### Poisson's ratio, maximum zone-centre phonon frequency without LO shift and Young's modulus in crystals of two elements

I ran optB88-vdW calculations in CP2K for 11 crystals of two elements, and the table collects the resulting Poisson's ratio, maximum zone-centre phonon frequency without LO shift and Young's modulus. I include the mean atomic mass for reference. It depends only on the formula.

| crystal | structure | Poisson's ratio | mean atomic mass (u) | max. phonon at Γ, no LO shift (cm⁻¹) | Young's modulus (GPa) |
|---|---|---|---|---|---|
| TiC | rock salt | 0.212 | 29.94 | 504 | 439.61 |
| GaP | zinc blende | 0.230 | 50.35 | 343 | 123.11 |
| GaP | P6_3/mmc | 0.290 | 50.35 | 430 | 49.08 |
| NbN | rock salt | 0.318 | 53.46 | 373 | 334.42 |
| NbP | I4_1md | 0.261 | 61.94 | 385 | 263.25 |
| TiSe2 | CdI2 type | 0.241 | 68.60 | 282 | 55.00 |
| GaAs | zinc blende | 0.236 | 72.32 | 253 | 92.86 |
| TiRu | CsCl type | 0.292 | 74.47 | 213 | 274.99 |
| YCd | CsCl type | 0.307 | 100.66 | 118 | 70.49 |
| TaP | rock salt | 0.303 | 105.96 | 251 | 213.99 |
| CdAg | CsCl type | 0.408 | 110.14 | 118 | 40.27 |

I see a general tendency for the Poisson's ratio to be higher when the mean atomic mass is higher. It is a tendency, not a law. The tendency does not hold for GaAs compared with GaP (P6_3/mmc). Although the mean atomic mass of GaAs is higher (72.32 u against 50.35 u), its Poisson's ratio, 0.236, is lower than the 0.290 of GaP (P6_3/mmc).

I found another exception in TiRu and NbN. Although TiRu has the higher mean atomic mass of the two, 74.47 u versus 53.46 u, its Poisson's ratio is lower: 0.292 against 0.318 for NbN. Of all the crystals in the table, CdAg has the highest Poisson's ratio, 0.408. The lowest Poisson's ratio, 0.212, belongs to TiC.